Computed mean nearest-neighbour distance and density for crystals of space group Cmmm

Using UPET, the mean nearest-neighbour distance and density were calculated at the PET-MAD-S 1.6 level for 12 crystals of space group Cmmm, and the values are summarised in the following table.

| crystal | mean nearest-neighbour distance (Å) | density (g/cm³) |
|---|---|---|
| W3Mo | 2.741 | 16.899 |
| TiTa3C4 | 2.208 | 12.196 |
| Hf3TiC4 | 2.268 | 10.953 |
| TaNb3N4 | 2.191 | 9.943 |
| In2Cu | 2.737 | 7.821 |
| ZrHfO4 | 2.091 | 7.274 |
| Sb | 3.082 | 6.904 |
| ZrTiN2 | 2.169 | 6.369 |
| Y3AlN4 | 2.309 | 5.455 |
| Ba2I2O | 3.031 | 5.198 |
| MoTe2Se9 | 2.501 | 3.868 |
| V2O5 | 1.803 | 3.812 |

Of the crystals considered, Sb has the largest mean nearest-neighbour distance, at 3.082 Å, whereas V2O5, at 1.803 Å, has the smallest. No clear relationship between the density and the mean nearest-neighbour distance is apparent in this table. Although their densities are nearly equal, at 3.868 g/cm³ for MoTe2Se9 and 3.812 g/cm³ for V2O5, the two crystals differ markedly in mean nearest-neighbour distance: 2.501 Å against 1.803 Å.